**Films that contain carbon: minimum direct gap, electron affinity and ionisation energy**

Calculations with LDA in SIESTA 5.4.2 supply the minimum direct gap, electron affinity and ionisation energy of 14 films that contain carbon, and these values make up the table below. It should be mentioned that the crystal structures had been relaxed with PBE before these values were calculated.

```
crystal          crystal structure             film  minimum direct gap (eV)  electron affinity (eV)  ionisation energy (eV)
Si3GeC2(100)                    C2           10.2 Å                    0.197                     4.8                   4.971
Si2Ge5C3(11-20)                R3m            6.9 Å                    0.254                     4.5                   4.717
Si2Ge2SnC(010)                  Cm            7.4 Å                    0.383                     4.5                   4.709
GePb3C2(11-20)                P3m1            4.0 Å                    0.575                     4.3                   4.773
HfC(110)               zinc blende            3.6 Å                    0.764                     3.0                   3.746
Si3C(11-20)                    R3m            3.4 Å                    1.033                     4.3                   5.050
HfSiC2(11-20)               P6_3mc            8.3 Å                    1.090                     2.9                   3.918
Al4C3(11-20)                  R-3m            8.4 Å                    1.145                     4.0                   4.897
ZrCdSeC(11-20)                P3m1            6.0 Å                    1.242                     2.4                   3.558
Si3Ge2C(100)                  Imm2            3.6 Å                    1.249                     4.3                   5.122
SiC(110)               zinc blende  6.2 Å, H-capped                    2.426                     2.9                   5.294
CaCN2(11-20)                  R-3m            5.6 Å                    3.034                     1.5                   4.196
MgCO3(110)                    Pnma            9.4 Å                    3.593                     3.1                   6.625
KCaCO3F(11-20)               P-6m2            7.7 Å                    3.981                     1.8                   5.794
```

Of the crystals in the table, KCaCO3F(11-20) has the largest minimum direct gap, at 3.981 eV, and Si3GeC2(100) the smallest, at 0.197 eV. The minimum direct gap and the electron affinity tend to move in opposite directions: where the minimum direct gap is larger, the electron affinity is mostly smaller. One exception is Si3Ge2C(100). Its minimum direct gap of 1.249 eV exceeds the 0.764 eV of HfC(110), while its electron affinity, at 4.3 eV, is larger than that of HfC(110), at 3.0 eV.